Computed values for crystals that contain oxygen: band gap, density and mean nearest-neighbour distance

The table lists the band gap, density and mean nearest-neighbour distance of 13 crystals that contain oxygen, calculated with PBEsol in Quantum ESPRESSO 7.5.

```
crystal,band gap (eV),density (g/cm³),mean nearest-neighbour distance (Å)
Hf2SiGeO8 (Cmm2),2.760,7.73,1.8732
MgZrO3 (Pnma),4.038,4.77,2.0476
ZnAlGaO4 (I-4),2.617,4.32,1.8163
CsClO4 (P4_2/nmc),5.709,3.25,1.7595
NaNO3 (R-3c),3.050,2.27,1.4855
NbSbO5 (Cmc2_1),2.509,4.92,1.9493
Li2SO4 (Cmcm),6.226,2.69,1.6302
NaAgO (half-Heusler),0.000,5.58,2.4215
CaAs2O6 (P-31m),3.405,4.52,1.9162
LiGaO2 (P4_12_12),3.291,4.04,1.8615
ZrTi2Pb3O9 (Pmm2),2.054,7.92,2.0171
MgTc4O8 (R-3m),0.000,6.40,2.0444
SiGeSn2O8 (Imm2),1.697,6.19,1.8610
```

Of the crystals in the table, ZrTi2Pb3O9 has the highest density (7.92 g/cm³) and NaNO3 has the lowest density (2.27 g/cm³). The band gap mostly runs against the density: crystals with a higher density generally show a smaller band gap.

An exception can be seen in Hf2SiGeO8 and NaAgO. With a density of 7.73 g/cm³ against 5.58 g/cm³, Hf2SiGeO8 has the higher density, and still its band gap is larger: 2.760 eV against 0.000 eV for NaAgO. Another case is MgZrO3 against NaNO3. With 4.77 g/cm³, MgZrO3 has a higher density than NaNO3, which has 2.27 g/cm³. Even so, the band gap of MgZrO3, 4.038 eV, is larger than that of NaNO3, 3.050 eV.